For 14 crystals that contain sodium, density, mean nearest-neighbour distance and formation energy were calculated with MACE-MPA-0+D3(BJ), using MACE. The results are tabulated below. The mean atomic mass column comes from the chemical formula, not from the calculations.

```json
[
  {"crystal": "NaTiCuN2 (P-4m2)", "density (g/cm³)": 3.9, "mean nearest-neighbour distance (Å)": 2.1132, "formation energy (eV/atom)": -0.58, "mean atomic mass (u)": 32.5},
  {"crystal": "Na2C2SN2O (Pm)", "density (g/cm³)": 1.7, "mean nearest-neighbour distance (Å)": 1.5454, "formation energy (eV/atom)": -0.72, "mean atomic mass (u)": 18.3},
  {"crystal": "RbNaCl2O8 (R3m)", "density (g/cm³)": 2.5, "mean nearest-neighbour distance (Å)": 1.6896, "formation energy (eV/atom)": -0.80, "mean atomic mass (u)": 25.6},
  {"crystal": "NaAl2AgSe4 (I-4)", "density (g/cm³)": 4.2, "mean nearest-neighbour distance (Å)": 2.4738, "formation energy (eV/atom)": -0.81, "mean atomic mass (u)": 62.6},
  {"crystal": "NaS (P-62m)", "density (g/cm³)": 2.1, "mean nearest-neighbour distance (Å)": 2.4989, "formation energy (eV/atom)": -0.97, "mean atomic mass (u)": 27.5},
  {"crystal": "NaLiTe (P4/nmm)", "density (g/cm³)": 3.7, "mean nearest-neighbour distance (Å)": 2.8655, "formation energy (eV/atom)": -1.04, "mean atomic mass (u)": 52.5},
  {"crystal": "Na2O (Pn-3m)", "density (g/cm³)": 1.7, "mean nearest-neighbour distance (Å)": 2.1464, "formation energy (eV/atom)": -1.10, "mean atomic mass (u)": 20.7},
  {"crystal": "Na2LiC3N3O3 (Cm)", "density (g/cm³)": 1.8, "mean nearest-neighbour distance (Å)": 1.4873, "formation energy (eV/atom)": -1.12, "mean atomic mass (u)": 14.9},
  {"crystal": "Na2PbO2 (P2_12_12_1)", "density (g/cm³)": 5.8, "mean nearest-neighbour distance (Å)": 2.2294, "formation energy (eV/atom)": -1.43, "mean atomic mass (u)": 57.0},
  {"crystal": "Na2ZnSnO4 (P1)", "density (g/cm³)": 5.3, "mean nearest-neighbour distance (Å)": 2.1472, "formation energy (eV/atom)": -1.85, "mean atomic mass (u)": 36.8},
  {"crystal": "NaLiY2S4 (P-1)", "density (g/cm³)": 3.4, "mean nearest-neighbour distance (Å)": 2.6468, "formation energy (eV/atom)": -1.98, "mean atomic mass (u)": 42.0},
  {"crystal": "Na2CaZrO4 (P1)", "density (g/cm³)": 3.9, "mean nearest-neighbour distance (Å)": 2.2005, "formation energy (eV/atom)": -2.84, "mean atomic mass (u)": 30.2},
  {"crystal": "BaNaTiNbO6 (F-43m)", "density (g/cm³)": 5.2, "mean nearest-neighbour distance (Å)": 2.1540, "formation energy (eV/atom)": -2.95, "mean atomic mass (u)": 39.7},
  {"crystal": "NaScO2 (I4_1/amd)", "density (g/cm³)": 3.7, "mean nearest-neighbour distance (Å)": 2.1220, "formation energy (eV/atom)": -3.03, "mean atomic mass (u)": 25.0}
]
```

Mean nearest-neighbour distance is largest for NaLiTe, at 2.8655 Å, and smallest for Na2LiC3N3O3, at 1.4873 Å. Mean nearest-neighbour distance and mean atomic mass tend to rise together: where mean nearest-neighbour distance is larger, mean atomic mass is usually higher. An exception: NaS has a larger mean nearest-neighbour distance than BaNaTiNbO6 (2.4989 Å, 2.1540 Å), while its mean atomic mass of 27.5 u is lower than the 39.7 u of BaNaTiNbO6. Likewise, NaLiTe does not follow the tendency when set against NaAl2AgSe4. Its mean nearest-neighbour distance is larger (2.8655 Å compared with 2.4738 Å), and still its mean atomic mass is lower (52.5 u compared with 62.6 u). Similar mean nearest-neighbour distance does not mean similar mean atomic mass. NaAl2AgSe4: 2.4738 Å, 62.6 u. NaS: 2.4989 Å, 27.5 u.

Not all of these crystals are known to be makeable. Some are purely hypothetical, and these calculations cannot tell which can be made.